All values below come from r2SCAN calculations in VASP and give the band gap and formation energy of 12 crystals that contain sulfur.

```
crystal              band gap (eV)  formation energy (eV/atom)
Ge8Te4SeS3 (R-3m)            0.241                      −0.039
PdS (NiAs type)              0.000                      −0.257
PbSeS (Ima2)                 0.213                      −0.399
In2SeS2 (Imm2)               0.662                      −0.705
Mg6Si2SO (C2/m)              0.222                      −0.789
MgSnPbS3 (P3m1)              0.348                      −0.852
LiHS (Pcca)                  3.969                      −0.893
MgAl3InCdS8 (R3m)            2.298                      −1.168
Nb3S4 (P6_3/m)               0.000                      −1.315
ThPS (P4/nmm)                0.000                      −1.770
Sc2CdS4 (spinel)             1.365                      −1.828
PaSO (half-Heusler)          0.000                      −2.375
```

The highest formation energy belongs to Ge8Te4SeS3 (−0.039 eV/atom), the lowest to PaSO (−2.375 eV/atom). In this set, formation energies do not follow band gaps in any clear way. Of the crystals listed, 3 contain selenium. Their mean formation energy is −0.381 eV/atom, that of the others −1.250 eV/atom.